## A table of Drude plasma energy and formation energy for crystals of two elements

For 9 crystals of two elements we list here the Drude plasma energy and formation energy, which were obtained from calculations with PBEsol, carried out in VASP.

| crystal | structure | Drude plasma energy (eV) | formation energy (eV/atom) |
|---|---|---|---|
| TiSb2 | I4/mcm | 1.61 | -0.470 |
| Zr3Mo2 | R-3m | 4.25 | -0.033 |
| RuC2 | Pmmn | 4.59 | 0.510 |
| AgMo | Pmma | 5.34 | 0.480 |
| HfSi2 | Fddd | 5.75 | -0.616 |
| CoPd | WC type | 6.28 | 0.106 |
| AuIr | WC type | 6.46 | 0.429 |
| NiMo | WC type | 6.95 | 0.138 |
| AlAg5 | P-62m | 7.54 | -0.071 |

As far as this set of crystals is concerned, the formation energy gives no clear indication of the Drude plasma energy.